Point defects in crystals that contain tungsten: calculated change in volume per atom and density of states near the Fermi level

For this exercise we took 8 point defects in crystals that contain tungsten and calculated their change in volume per atom and density of states near the Fermi level with r2SCAN+rVV10, using the unnamed plane-wave code. The results are in the table.

| crystal | crystal structure | defect | change in volume (%) | DOS within 0.4 eV of the Fermi level (states/eV per atom) |
|---|---|---|---|---|
| ReW6 | C2/m | 8.33% V | −1.18 | 0.56 |
| Ti3WSi3Ge | Pm | 16.7% Al | 0.42 | 0.50 |
| Ir3W | P6_3/mmc | Ru-doped, cell of 24 atoms | −0.20 | 0.50 |
| WMoTe2Se2 | Pm | 25% Sb | −0.75 | 0.35 |
| TaWN2 | Pmm2 | 4.17% C | 0.09 | 0.35 |
| TaW3Se4S4 | P3m1 | Sc-doped, cell of 36 atoms | 1.68 | 0.31 |
| WSi2 | I4/mmm | Au-doped, cell of 27 atoms | 2.00 | 0.28 |
| NbW3Se8 | P-6m2 | I-doped, cell of 36 atoms | 0.81 | 0.27 |

As a rule, a larger change in volume per atom went along with a lower density of states near the Fermi level in this table. The rule was a tendency, and it had exceptions. The trend breaks for Ti3WSi3Ge with 16.7% Al and WMoTe2Se2 with 25% Sb. Although the change in volume per atom of Ti3WSi3Ge with 16.7% Al is larger (0.42 %, compared with −0.75 % for WMoTe2Se2 with 25% Sb), the density of states near the Fermi level of Ti3WSi3Ge with 16.7% Al is higher (0.50 states/eV per atom, compared with 0.35 states/eV per atom). The largest change in volume per atom in the table belonged to Au-doped WSi2, with 2.00 %, and the smallest to ReW6 with 8.33% V, with −1.18 %.